# Calculated elastic constant C44, bulk modulus and shear modulus of crystals that contain vanadium

Listed below are 9 crystals that contain vanadium with their elastic constant C44, bulk modulus and shear modulus, as obtained from SevenNet-l3i5 calculations in SevenNet.

\begin{tabular}{lrrrr}
\hline
crystal & structure & C44 (GPa) & bulk modulus (GPa) & shear modulus (GPa) \\
\hline
Ta4VC5 & R-3m & 203 & 319 & 159.6 \\
Zr2VMo2N5 & R3m & 82 & 317 & 63.9 \\
HfNb2V2N5 & I4mm & 40 & 287 & 84.3 \\
VCrN2 & P4/mmm & 28 & 281 & 51.2 \\
VWSi3Ge & P4mm & 112 & 209 & 88.4 \\
TaVSiC & R3m & 75 & 190 & 63.1 \\
HfVNi2 & P4/mmm & 35 & 183 & 25.7 \\
ScVNi2 & P4/mmm & 53 & 162 & 39.9 \\
Zr2V2SiGe & P4mm & 56 & 136 & 45.8 \\
\hline
\end{tabular}

Of all entries, Ta4VC5 has the highest shear modulus, 159.6 GPa, and HfVNi2 the lowest shear modulus, 25.7 GPa. Crystals with a higher shear modulus tend to have a higher bulk modulus.

The tendency does not hold in every case. Compare VWSi3Ge and Zr2VMo2N5: the former has the higher shear modulus (88.4 GPa against 63.9 GPa), but its bulk modulus is lower (209 GPa against 317 GPa). A further exception is Zr2V2SiGe: its shear modulus is higher than that of HfVNi2 (45.8 GPa against 25.7 GPa), yet its bulk modulus is lower (136 GPa against 183 GPa). For Zr2VMo2N5 and TaVSiC, the shear modulus is 63.9 GPa and 63.1 GPa respectively, nearly the same, whereas the bulk modulus is 317 GPa and 190 GPa.